Formation energy, density of states near the Fermi level and mean nearest-neighbour distance of crystals that contain gold

For 9 crystals that contain gold, the table gives formation energy, density of states near the Fermi level and mean nearest-neighbour distance. The values come from AM05 calculations that I run in Quantum ESPRESSO. No calculation goes into the mean atomic mass. The formula fixes it.

| crystal | formation energy (eV/atom) | DOS within 0.2 eV of the Fermi level (states/eV per atom) | mean nearest-neighbour distance (Å) | mean atomic mass (u) |
|---|---|---|---|---|
| CaCdAu2 (Heusler) | −0.508 | 0.38 | 2.981 | 136.6 |
| Au2SnBi (P-6m2) | −0.101 | 0.45 | 2.826 | 180.4 |
| AgAu2Sn (P-6m2) | 0.016 | 0.49 | 2.744 | 155.1 |
| ZnAu (R-3m) | −0.141 | 0.30 | 2.726 | 131.2 |
| Au2PdSn (P-6m2) | 0.017 | 0.47 | 2.721 | 154.8 |
| ZnAu (CsCl type) | −0.221 | 0.24 | 2.703 | 131.2 |
| ZnAu (NiAs type) | −0.098 | 0.26 | 2.638 | 131.2 |
| Cu3Au (Cu3Au type) | −0.044 | 0.26 | 2.623 | 96.9 |
| InAuO (P4/mmm) | 0.077 | 0.32 | 2.301 | 109.3 |

The mean nearest-neighbour distance is largest for CaCdAu2, at 2.981 Å, and smallest for InAuO, at 2.301 Å. As a rule, though not a strict one, a crystal with a larger mean nearest-neighbour distance also has a higher mean atomic mass. CaCdAu2 and AgAu2Sn go against this: CaCdAu2 has the larger mean nearest-neighbour distance (2.981 Å against 2.744 Å), yet its mean atomic mass is lower, 136.6 u against 155.1 u.